## Band gap, electron affinity and ionisation energy in a set of films that contain selenium

Below are 15 films that contain selenium. Their band gap, electron affinity and ionisation energy come from PBE calculations carried out in GPAW 26.7.0. A relaxation with r2SCAN preceded these calculations and fixed the structures.

| crystal | crystal structure | film | band gap (eV) | electron affinity (eV) | ionisation energy (eV) |
|---|---|---|---|---|---|
| MgCdSeS(11-20) | P3m1 | 4.2 Å | 2.908 | 3.466 | 6.4 |
| MgSe(001) | rock salt | 5.4 Å | 2.382 | 3.332 | 5.7 |
| Zn2BeSeS2(010) | Imm2 | 5.6 Å | 2.355 | 3.364 | 5.7 |
| MgZn2Se3(010) | Imm2 | 18.3 Å | 1.934 | 4.074 | 6.0 |
| Zn2TeSe(11-20) | R3m | 8.3 Å | 1.752 | 3.660 | 5.4 |
| MgCd2Te2Se(010) | Cm | 11.2 Å | 1.678 | 3.900 | 5.6 |
| ZnCdTeSe(11-20) | R3m | 8.6 Å | 1.499 | 3.969 | 5.5 |
| ZnCdSe2(11-20) | P3m1 | 12.4 Å | 1.487 | 4.197 | 5.7 |
| MgHgTeSe(11-20) | R3m | 6.7 Å | 1.464 | 3.826 | 5.3 |
| PbSe(110) | rock salt | 8.8 Å | 1.101 | 3.309 | 4.4 |
| SnPbTeSe(100) | P4/nmm | 4.4 Å | 1.090 | 3.524 | 4.6 |
| GeSnSeS(11-20) | R3m | 6.0 Å | 0.916 | 3.908 | 4.8 |
| TlSe(101) | I4/mcm | 10.8 Å | 0.654 | 4.049 | 4.7 |
| SnSeS(110) | Imma | 10.6 Å | 0.621 | 5.178 | 5.8 |
| SnSe(001) | rock salt | 15.0 Å | 0.145 | 3.706 | 3.9 |

The highest ionisation energy belongs to MgCdSeS(11-20), at 6.4 eV. The lowest belongs to SnSe(001), at 3.9 eV. The band gap and the ionisation energy tend to rise together: a larger band gap usually means a higher ionisation energy. The tendency does not hold for Zn2TeSe(11-20) and SnSeS(110). Although Zn2TeSe(11-20) has the larger band gap, 1.752 eV compared with 0.621 eV, its ionisation energy of 5.4 eV is lower than the 5.8 eV of SnSeS(110).